# Computed values of maximum gap near the Fermi level, change in volume per atom and distance to the site's neighbours for point defects in crystals that contain thallium

The following table contains calculated maximum gap near the Fermi level, change in volume per atom and distance to the site's neighbours for 7 point defects in crystals that contain thallium. The calculations used PBE as implemented in the unnamed plane-wave code.

```
crystal      crystal structure                                                             defect  max. gap near the Fermi level (eV)  change in volume (%)  mean distance to neighbours (Å)
Y3ZnTlP4                 P-43m                                         Hg-doped, cell of 36 atoms                               0.415                -0.987                             3.00
LiInTl2F6                Fm-3m                                         Sn-doped, cell of 40 atoms                               2.522                 0.992                             2.18
TlBiTe2                   R-3m                                         Cd-doped, cell of 28 atoms                               0.383                -2.179                             3.29
InTlP2S7                    C2                                         As-doped, cell of 33 atoms                               1.749                 1.187                             2.21
TlI                     I4/mmm  Zn-doped, +1% biaxial strain in the (001) plane, cell of 32 atoms                               1.287                -1.028                             3.48
Cs2Tl2Cl3F3                R3m                                         Si-doped, cell of 30 atoms                               1.377                 3.499                             2.14
Tl3AsSe3                   R3m                                         Zn-doped, cell of 28 atoms                               0.882                 0.497                             2.43
```

The largest and smallest values of the distance to the site's neighbours are those of Zn-doped TlI (3.48 Å) and Si-doped Cs2Tl2Cl3F3 (2.14 Å). Crystals with a larger change in volume per atom generally have a smaller distance to the site's neighbours. As-doped InTlP2S7 and Sn-doped LiInTl2F6 are one exception. As-doped InTlP2S7 has the larger change in volume per atom of the two, 1.187 % compared with 0.992 %, while its distance to the site's neighbours, 2.21 Å, is larger than that of Sn-doped LiInTl2F6, 2.18 Å.